Below are the lattice parameter a and bulk modulus of 14 crystals with the cubic Laves structure. The calculations used PBEsol as implemented in GPAW 26.7.0.

```
crystal	a (Å)	bulk modulus (GPa)
CsBi2	9.634	32
RbBi2	9.528	32
NaBi2	9.295	36
BaAl2	8.421	47
SrAl2	8.213	52
SrCo2	7.341	83
NaAu2	7.841	87
Au2Pb	7.976	106
ZrZn2	7.273	119
Au2Bi	7.971	122
TiZn2	7.024	123
HfZn2	7.235	126
LaPt2	7.753	163
ZrMo2	7.528	202
```

The bulk modulus neither rises nor falls all the way along the series TiZn2 123 GPa, ZrZn2 119 GPa, HfZn2 126 GPa. Compared pair by pair, the crystal whose bulk modulus is higher usually has the smaller lattice parameter a.

Au2Bi and SrCo2 go against this tendency. Au2Bi has the higher bulk modulus (122 GPa against 83 GPa), yet its lattice parameter a is larger: 7.971 Å against 7.341 Å. The mean bulk modulus is 56 GPa among the 4 crystals that contain bismuth and 111 GPa among the rest.